This table covers 13 crystals of space group Pm that contain germanium. The columns give shear modulus and maximum zone-centre phonon frequency without LO shift, calculated with PET-OMat-S using UPET.

\begin{tabular}{lrr}
\hline
crystal & shear modulus (GPa) & max. phonon at Γ, no LO shift (cm⁻¹) \\
\hline
Si8GeC7 & 144 & 844.5 \\
HfW3Si3Ge & 91 & 450.0 \\
PdRu3Ge4 & 75 & 264.7 \\
NiPdIr2Ge4 & 59 & 259.7 \\
Co2PdPtGe4 & 54 & 276.2 \\
Co2NiPdGe4 & 54 & 286.1 \\
Nb3Co3Si2GeSn & 54 & 480.9 \\
Ni3Pd3Si2Ge & 52 & 391.0 \\
TiNiSiGe & 52 & 366.9 \\
Pt5RuSi5Ge & 49 & 394.3 \\
Ti2Ta2Si3Ge & 42 & 392.6 \\
Si3Ge2PbC2 & 36 & 850.9 \\
Ni2PdSi4Ge & 36 & 376.8 \\
\hline
\end{tabular}

The maximum zone-centre phonon frequency without LO shift ranges from 259.7 cm⁻¹ for NiPdIr2Ge4 to 850.9 cm⁻¹ for Si3Ge2PbC2. In these data, the shear modulus does not follow the maximum zone-centre phonon frequency without LO shift in any clear way.

With a maximum zone-centre phonon frequency without LO shift of 844.5 cm⁻¹, Si8GeC7 nearly matches Si3Ge2PbC2 at 850.9 cm⁻¹. The shear modulus is 144 GPa for Si8GeC7 but 36 GPa for Si3Ge2PbC2. For the 9 crystals that contain silicon, the mean maximum zone-centre phonon frequency without LO shift is 505.3 cm⁻¹. For the rest it is 271.7 cm⁻¹.